The Young's modulus, Poisson's ratio and volume per atom tabulated here were calculated for 9 crystals that contain rhenium. The calculations used PET-OMat-S and were run in UPET 0.3.1.

```
crystal,structure,Young's modulus (GPa),Poisson's ratio,volume per atom (Å³)
ReBC,P6_3mc,456,0.291,8.8
NiReP,Pnma,274,0.320,12.1
AlFe2Re,Heusler,176,0.373,12.4
Re3MoO12,P4/mmm,278,0.294,13.7
TaReMoP3,Amm2,302,0.260,14.8
GaIrRe6,P4/nmm,250,0.346,15.1
Al2Re,P6_3/mmc,147,0.309,16.6
ZrTi3Re8,P3m1,156,0.398,16.7
K2ReI6,Fm-3m,9,0.359,42.4
```

On balance, a higher Young's modulus goes with a smaller volume per atom in this set. An exception is TaReMoP3 compared with NiReP: although the Young's modulus of TaReMoP3 is higher (302 GPa against 274 GPa), its volume per atom is larger (14.8 Å³ against 12.1 Å³). At 42.4 Å³, the volume per atom of K2ReI6 exceeds that of every other entry, and at 8.8 Å³, the volume per atom of ReBC is below all the rest.